### Density of states near the Fermi level, surface energy and mean nearest-neighbour distance across a set of films that contain titanium

The table below lists the density of states near the Fermi level, surface energy and mean nearest-neighbour distance of 7 films that contain titanium. All values were calculated with PBEsol in VASP.

| crystal | crystal structure | film | DOS within 0.2 eV of the Fermi level (states/eV per atom) | surface energy (J/m²) | mean nearest-neighbour distance (Å) |
|---|---|---|---|---|---|
| TiCu(001) | P4/nmm | 17.5 Å | 0.94 | 2.72 | 2.5585 |
| Ti2NCl(10-10) | P-3m1 | 10.5 Å | 0.54 | 0.67 | 2.1300 |
| TiNiSi2(100) | Pmn2_1 | 9.5 Å | 0.48 | 1.60 | 2.3821 |
| ZrTiN2(11-20) | R-3m | 4.7 Å | 0.53 | 2.96 | 2.1015 |
| Ti3WC4(11-20) | R-3m | 6.1 Å | 0.41 | 3.60 | 2.0271 |
| TiCuRuW(110) | P4mm | 6.6 Å | 1.03 | 2.49 | 2.5275 |
| TiSi(100) | Cmmm | 10.9 Å | 0.63 | 1.76 | 2.6102 |

On the whole, the density of states near the Fermi level tends to be higher where the mean nearest-neighbour distance is larger. An exception is TiSi(100): its mean nearest-neighbour distance is larger than that of TiCuRuW(110) (2.6102 Å against 2.5275 Å), yet its density of states near the Fermi level is lower (0.63 states/eV per atom against 1.03 states/eV per atom).